**Calculated maximum atomic spin moment and gap between filled and empty levels, point defects in crystals that contain tantalum**

The table lists maximum atomic spin moment and gap between filled and empty levels for 10 point defects in crystals that contain tantalum. We compute all values with PBEsol in CP2K. The structures come from an earlier relaxation with PBE, a different method from the one used here.

| crystal | crystal structure | defect | max. spin moment of an atom (μB) | gap between filled and empty levels (eV) |
|---|---|---|---|---|
| TaNbAl2N4O2 | P1 | 25% C | 0.7 | 0.8 |
| TaNbO5 | P2_1/m | P-doped, cell of 28 atoms | 0.9 | 0.7 |
| Sr4TaAlO8 | C2/m | 6.25% N | 0.8 | 0.6 |
| TaInSi2O8 | I-4m2 | Pb-doped, cell of 48 atoms | 0.6 | 0.1 |
| YTaO4 | P2/c | Y vacancy, cell of 23 atoms | 0.6 | 0.1 |
| TaCrO4 | Cmmm | Hf-doped, −3% biaxial strain in the (001) plane, cell of 24 atoms | 2.8 | 0.0 |
| TaNO | P2_1/c | C-doped, cell of 24 atoms | 0.4 | 0.0 |
| TaCu3Se4 | P-43m | Cu-on-Ta antisite, cell of 32 atoms | 0.3 | 0.0 |
| Lu2TaNbO8 | P2 | Ta-on-Lu antisite (site 1 of 2), cell of 24 atoms | 0.7 | 0.0 |
| Li2TaNbO6 | R3 | Ta vacancy, cell of 39 atoms | 1.0 | 0.0 |

Comparing the maximum atomic spin moment with the gap between filled and empty levels across the table reveals no clear pattern. The maximum atomic spin moment spans from 0.3 μB for the Cu-on-Ta antisite in TaCu3Se4 to 2.8 μB for Hf-doped TaCrO4.